For 6 point defects in crystals that contain aluminium, we report the maximum atomic spin moment and maximum gap near the Fermi level as obtained from calculations with HSE06, run in VASP 6.6.1. The crystal structures used here had already been relaxed with r2SCAN before these calculations were run.

| crystal | crystal structure | defect | max. spin moment of an atom (μB) | max. gap near the Fermi level (eV) |
|---|---|---|---|---|
| ScAl2GaN4 | Pm | Al vacancy (site 2 of 2), cell of 31 atoms | 0.56 | 2.200 |
| AlInAs2 | R3m | As vacancy (next to 3 Al and 1 In), cell of 27 atoms | 0.05 | 0.765 |
| GaAlAs2 | I-42d | Ga-on-As antisite, cell of 40 atoms | 0.30 | 0.744 |
| AlN | wurtzite | far pair of Na dopants, cell of 48 atoms | 0.53 | 2.625 |
| Al2O3 | R3m | Al vacancy (5-fold site), cell of 34 atoms | 0.62 | 3.964 |
| AlAs | wurtzite | 5.56% Ge | 0.14 | 1.002 |

The maximum gaps near the Fermi level and maximum atomic spin moments in the table broadly rise together, so that a crystal with a larger maximum gap near the Fermi level usually also has a larger maximum atomic spin moment. One departure from this trend is the As vacancy in AlInAs2: its maximum gap near the Fermi level of 0.765 eV is larger than that of the Ga-on-As antisite in GaAlAs2 (0.744 eV), yet its maximum atomic spin moment, 0.05 μB, is smaller than the 0.30 μB of the Ga-on-As antisite in GaAlAs2. For the 3 crystals that contain arsenic, the mean maximum gap near the Fermi level comes to 0.837 eV, against 2.930 eV for the other entries. Among the crystals listed, the largest maximum gap near the Fermi level belongs to the Al vacancy in Al2O3 (3.964 eV) and the smallest maximum gap near the Fermi level to the Ga-on-As antisite in GaAlAs2 (0.744 eV).